Listed here are 9 crystals that contain aluminium with their density, maximum zone-centre phonon frequency without LO shift and minimum optical phonon frequency, calculated with revPBE in SIESTA 5.4.2. The mean atomic mass needs no calculation. It follows from the formula.

\begin{tabular}{lrrrrr}
\hline
crystal & structure & density (g/cm³) & max. phonon at Γ, no LO shift (cm⁻¹) & mean atomic mass (u) & min. optical phonon at Γ (cm⁻¹) \\
\hline
Al2CdPd & Heusler & 6.553 & 196.8 & 68.2 & 52.85 \\
Al2Ru & P-3m1 & 5.652 & 343.0 & 51.7 & 165.87 \\
Al2Mo & I4/mmm & 5.322 & 304.0 & 50.0 & 239.06 \\
InAlN2 & P-4m2 & 5.273 & 607.2 & 42.5 & 194.60 \\
Y2AlSi2Sn & C2/m & 4.869 & 295.4 & 63.3 & 95.67 \\
ScAlGa2N4 & P-42m & 4.460 & 673.6 & 33.4 & 179.86 \\
LaAl4 & I4/mmm & 3.805 & 367.2 & 49.4 & 111.00 \\
Sc3AlC & Pm-3m & 3.091 & 445.2 & 34.8 & 188.49 \\
AlBP2 & P-4m2 & 2.536 & 659.4 & 24.9 & 192.03 \\
\hline
\end{tabular}

In general, a higher mean atomic mass goes with a lower maximum zone-centre phonon frequency without LO shift, with some exceptions. Compare Al2Ru and Al2Mo. The mean atomic mass is 51.7 u for Al2Ru and 50.0 u for Al2Mo. The maximum zone-centre phonon frequency without LO shift of Al2Ru, 343.0 cm⁻¹, is nevertheless higher than that of Al2Mo, 304.0 cm⁻¹. The maximum zone-centre phonon frequency without LO shift ranges from 196.8 cm⁻¹ for Al2CdPd to 673.6 cm⁻¹ for ScAlGa2N4.